This table covers 9 crystals of space group P4_2/mnm that contain fluorine. Their formation energy and lattice parameter a were calculated with PBE+U using VASP 6.6.1. The mean atomic mass is not a calculated result. It follows from the chemical formula.

```
crystal  mean atomic mass (u)  formation energy (eV/atom)  a (Å)
Mg2NiF6                  24.6                       -3.35  4.694
CoNi2F6                  32.3                       -2.36  4.725
Co2AgF6                  37.7                       -2.04  4.819
Mn3O2F4                  30.3                       -2.55  4.879
Mn2NiF6                  31.4                       -2.76  4.881
NaFe2F6                  27.6                       -2.70  4.896
CoPd2F6                  42.9                       -1.72  4.950
TlNi2F6                  48.4                       -2.17  5.017
MnAu2F6                  62.5                       -1.69  5.034
```

Between Mg2NiF6, at 4.694 Å, and MnAu2F6, at 5.034 Å, lie all other lattice parameters a of the table. Crystals with a larger lattice parameter a tend to have a higher mean atomic mass as well.

NaFe2F6 runs against this tendency: its lattice parameter a of 4.896 Å is larger than that of CoNi2F6 (4.725 Å), yet its mean atomic mass, 27.6 u, is lower than the 32.3 u of CoNi2F6. Also at odds with the tendency is Mn2NiF6 relative to Co2AgF6. Its lattice parameter a (4.881 Å) is larger than that of Co2AgF6 (4.819 Å), and still its mean atomic mass (31.4 u) is lower than the value for Co2AgF6 (37.7 u).